The table lists the minimum direct gaps of 8 crystals that contain hafnium, calculated with HSE06@PBE in GPAW 26.7.0. All structures come from an earlier relaxation with PBE. The mean atomic mass is not a calculated result but follows from the formula.

```
crystal            mean atomic mass (u)  minimum direct gap (eV)
Zr2HfO6 (I4/mmm)                     51                    5.488
HfGaN2F (P-6m2)                      59                    2.658
HfSe2 (P2_1/c)                      112                    1.788
HfSnC2 (Cm)                          80                    2.806
ZrHf3S8 (P-4m2)                      74                    1.724
HfGe2SnO8 (I-4)                      48                    3.778
HfSnO4 (I4_1/a)                      60                    4.535
ZrHfSi2O8 (I-4m2)                    38                    7.204
```

ZrHfSi2O8 has the largest minimum direct gap in the table (7.204 eV). The smallest belongs to ZrHf3S8 (1.724 eV). Crystals with a higher mean atomic mass tend to have a smaller minimum direct gap, though not in every case. Compared with HfGe2SnO8, Zr2HfO6 has the higher mean atomic mass (51 u against 48 u) and still the larger minimum direct gap (5.488 eV against 3.778 eV). Crystals that contain oxygen, 4 in number, average 5.251 eV in minimum direct gap. The remaining ones average 2.244 eV.